The minimum direct gap and electron affinity of 12 films that contain selenium were calculated with PBE+D3(BJ) in GPAW and are tabulated below. All structures are those obtained by prior relaxation with PBE.

\begin{tabular}{lrrrr}
\hline
crystal & crystal structure & film & minimum direct gap (eV) & electron affinity (eV) \\
\hline
Hg3TeSe2(010) & Imm2 & 13.6 Å & 0.25 & 4.890 \\
BiSbSe3(100) & Pnma & 11.6 Å & 1.08 & 4.151 \\
HgSe(110) & zinc blende & 4.4 Å & 1.15 & 4.265 \\
Sb4Te3Se3(010) & C2/m & 8.3 Å & 1.16 & 3.719 \\
InCuSe2(110) & I-42d & 4.1 Å & 1.25 & 3.790 \\
In2SeS(100) & Pmn2\_1 & 8.2 Å & 1.31 & 4.394 \\
Cd3SeS2(11-20) & P3m1 & 8.5 Å & 1.53 & 4.379 \\
Zn2SeS(11-20) & P3m1 & 7.9 Å & 2.32 & 3.706 \\
MgZnSe2(11-20) & P3m1 & 6.2 Å & 2.47 & 3.541 \\
Mg2SeS(11-20) & P3m1 & 10.3 Å & 2.88 & 3.428 \\
BeSe(11-20) & – & 11 Å, Se at the surface & 3.13 & 2.905 \\
Be3Se2S(11-20) & – & 11 Å, S at the surface & 3.13 & 2.905 \\
\hline
\end{tabular}

Crystals with a larger minimum direct gap generally have a smaller electron affinity. Although the minimum direct gap of In2SeS(100) is larger than that of BiSbSe3(100) (1.31 eV against 1.08 eV), its electron affinity is larger (4.394 eV against 4.151 eV). The comparison of Cd3SeS2(11-20) with Sb4Te3Se3(010) also runs counter to the tendency. The minimum direct gap of Cd3SeS2(11-20) is larger (1.53 eV against 1.16 eV), while its electron affinity (4.379 eV) is larger than that of Sb4Te3Se3(010) (3.719 eV).